A table of mean nearest-neighbour distance and density of states near the Fermi level for crystals that contain mercury

The table below lists the mean nearest-neighbour distance and density of states near the Fermi level of 8 crystals that contain mercury, all calculated with r2SCAN in GPAW 26.7.0.

| crystal | structure | mean nearest-neighbour distance (Å) | DOS within 0.2 eV of the Fermi level (states/eV per atom) |
|---|---|---|---|
| BaHg | CsCl type | 3.62 | 0.72 |
| MgHg3 | Cu3Au type | 3.17 | 0.34 |
| AuHg2Bi | F-43m | 3.15 | 0.52 |
| HgPbTe2 | R-3m | 3.12 | 0.30 |
| Hg3PbTe4 | Pm-3m | 3.10 | 0.47 |
| MgHg2Se2S | P3m1 | 2.76 | 0.32 |
| NiHg4 | Im-3m | 2.64 | 0.23 |
| HgRuP2 | R3m | 2.29 | 0.74 |

There is no obvious tendency connecting density of states near the Fermi level and mean nearest-neighbour distance in this table, so one cannot be used to guess the other. At one end of the range is HgRuP2, whose density of states near the Fermi level is highest in the table at 0.74 states/eV per atom, and at the other end is NiHg4, whose density of states near the Fermi level is lowest, at 0.23 states/eV per atom.